# Computed distance to the site's neighbours and change in volume per atom across point defects in crystals that contain iodine

The table below lists the distance to the site's neighbours and change in volume per atom of 11 point defects in crystals that contain iodine, all calculated with PET-OMat-S in UPET.

```
crystal     crystal structure                      defect  mean distance to neighbours (Å)  change in volume (%)
Li4IN                    R-3m                      25% Ni                           1.7912                  −3.6
CsI3                     Pnma                    12.5% Ba                           3.9238                  −3.0
La2Al2I              P6_3/mmc                       25% S                           3.1173                  −2.9
Cd2As3I                  C2/c                      25% Se                           2.6831                  −2.6
CuI               zinc blende  Se-doped, cell of 32 atoms                           2.3385                  −1.6
TlI                 rock salt  Te-doped, cell of 32 atoms                           3.3571                  −1.4
Ba2I2O                   Ibam                      25% Te                           3.8446                  −1.3
CsCu2I3                  Cmcm  Se-doped, cell of 24 atoms                           2.2911                  −1.1
Cs2ZrI6                 Fm-3m  Ta-doped, cell of 36 atoms                           2.8004                  −1.0
Na3LiI4                 P-43m  Mg-doped, cell of 32 atoms                           2.7984                   1.5
Li4PbSe2I2             P4/mmm                    12.5% Sb                           2.7032                   1.8
```

Here, change in volume per atom and distance to the site's neighbours vary without any clear connection between them. Taken on their own, the 3 crystals that contain lithium give a mean distance to the site's neighbours of 2.4309 Å, against 3.0445 Å for the rest. With 3.9238 Å, CsI3 with 12.5% Ba shows the largest distance to the site's neighbours of the set, whereas Li4IN with 25% Ni, at 1.7912 Å, shows the smallest distance to the site's neighbours.